**Calculated Young's modulus, mean nearest-neighbour distance and transverse speed of sound of crystals of space group Fm-3m**

The table lists the Young's modulus, mean nearest-neighbour distance and transverse speed of sound of 16 crystals of space group Fm-3m. All values were calculated with MACE-MPA-0 in MACE.

| crystal | Young's modulus (GPa) | mean nearest-neighbour distance (Å) | transverse speed of sound (km/s) |
|---|---|---|---|
| Cs2PtH6 | 20.8 | 2.007 | 1.4 |
| Ca2TiTaO6 | 199.4 | 2.138 | 3.7 |
| Ba2TiSiO6 | 291.0 | 2.074 | 4.4 |
| Nb6AlSnC2 | 159.2 | 2.314 | 2.8 |
| LiPb2IO6 | 61.8 | 2.123 | 1.7 |
| Ba2LiBrO6 | 110.8 | 2.088 | 2.8 |
| KZr2AlO6 | 147.7 | 2.267 | 3.8 |
| Sr2AgIO6 | 82.3 | 2.162 | 2.3 |
| Ba2TaAsO6 | 159.1 | 2.218 | 2.9 |
| Ba2ZrTiS6 | 85.1 | 2.637 | 2.8 |
| BaCaTa2O6 | 180.5 | 2.207 | 3.0 |
| NaSr2BrO6 | 128.5 | 2.050 | 3.2 |
| Ba2NaBrO6 | 100.0 | 2.100 | 2.7 |
| TiTaPb2O6 | 170.5 | 2.189 | 2.6 |
| Ca2OsH6 | 100.7 | 1.916 | 2.9 |
| Ba2TiRuO6 | 218.7 | 2.182 | 3.6 |

The mean nearest-neighbour distance ranges from 1.916 Å for Ca2OsH6 to 2.637 Å for Ba2ZrTiS6. Across the table, the mean nearest-neighbour distance does not predict the Young's modulus in any clear way.